Worked example: density of states near the Fermi level, elastic constant C11 and mean nearest-neighbour distance of crystals that contain lithium

For 9 crystals that contain lithium, the density of states near the Fermi level, elastic constant C11 and mean nearest-neighbour distance are given in the following table. The values were obtained from calculations with r2SCAN+D3(BJ) in GPAW.

```
crystal  structure  DOS within 0.2 eV of the Fermi level (states/eV per atom)  C11 (GPa)  mean nearest-neighbour distance (Å)
LiMg2Hg    Heusler                                                       0.24         73                               2.8941
LiMg2Ag    Heusler                                                       0.32         72                               2.8500
LiAu     CsCl type                                                       0.22         65                               2.6635
LiHg     CsCl type                                                       0.28         52                               2.8370
Li3Ge        Fm-3m                                                       0.31         51                               2.6600
LiIn     CsCl type                                                       0.27         50                               2.8893
LiMg     CsCl type                                                       0.38         40                               2.9443
Li3In        Fm-3m                                                       0.36         36                               2.8418
Li3Ag        Fm-3m                                                       0.34         30                               2.7533
```

In general, the density of states near the Fermi level tends to be lower where the elastic constant C11 is higher. This is a tendency, not a strict rule. Not all crystals follow the trend, as LiMg2Ag and LiIn show. The elastic constant C11 is higher for LiMg2Ag (72 GPa versus 50 GPa), but the density of states near the Fermi level of LiMg2Ag, 0.32 states/eV per atom, is higher than that of LiIn, 0.27 states/eV per atom. The elastic constant C11 ranges from 30 GPa for Li3Ag to 73 GPa for LiMg2Hg. When the mean elastic constant C11 is taken separately, 62 GPa is obtained for the 3 crystals that contain magnesium and 47 GPa for the others.